The table below lists the density of states near the Fermi level and density of 14 crystals that contain vanadium. I calculated all values with MS-PBEl in VASP.

\begin{tabular}{lrr}
\hline
crystal & DOS within 0.2 eV of the Fermi level (states/eV per atom) & density (g/cm³) \\
\hline
VW (Cmmm) & 0.92 & 13.38 \\
V2Ga (I4/mmm) & 0.91 & 6.88 \\
V2Al (I4/mmm) & 0.86 & 5.02 \\
V2In (I4/mmm) & 0.68 & 7.52 \\
V2Sn (I4/mmm) & 0.66 & 7.77 \\
V2GaC (R-3m) & 0.65 & 6.39 \\
V3WSi2C2 (P3m1) & 0.56 & 7.41 \\
V3Ga2WC2 (P3m1) & 0.56 & 8.50 \\
VW2N3 (R32) & 0.51 & 13.15 \\
Ti2VSi2 (P4/mbm) & 0.51 & 4.62 \\
V6CN2 (P-31m) & 0.49 & 6.02 \\
NbVN2 (P3m1) & 0.43 & 6.00 \\
V2Si3Ge (Amm2) & 0.41 & 5.46 \\
Ta2VCN2 (Pm) & 0.27 & 11.49 \\
\hline
\end{tabular}

The density and the density of states near the Fermi level do not appear to be related in any clear way here. In density, VW and VW2N3 are nearly twins (13.38 g/cm³ and 13.15 g/cm³). In density of states near the Fermi level they are not, with 0.92 states/eV per atom for VW and 0.51 states/eV per atom for VW2N3. Going down a group does not change the density of states near the Fermi level in one direction here: V2Al 0.86 states/eV per atom, V2Ga 0.91 states/eV per atom, V2In 0.68 states/eV per atom. If I take the 4 crystals that contain nitrogen, their densities of states near the Fermi level average 0.42 states/eV per atom. For the rest of the table the average is 0.67 states/eV per atom. I should add that such calculations leave open whether each of these crystals can be made. Some of them exist only on paper.